Summary of band gaps for crystals of space group C2

Below are the band gaps of 6 crystals of space group C2, as calculated using LDA in GPAW 26.7.0. The crystal structures were relaxed beforehand with PBEsol. The mean atomic mass is not a calculated result: it follows directly from the chemical formula.

```
crystal     mean atomic mass (u)  band gap (eV)
AgAuSb3                   134.02            0.0
TiSn3Se2S6                 62.86            0.0
ZrSnO4                     45.66            2.6
V2ZnO6                     29.25            2.5
Si3GeO8                    23.74            4.7
HfTi2O6                    41.14            3.8
```

Crystals whose band gap is larger mostly show a lower mean atomic mass. This does not hold for every pair. ZrSnO4 has the larger band gap (2.6 eV against 2.5 eV for V2ZnO6), yet its mean atomic mass is higher: 45.66 u against 29.25 u.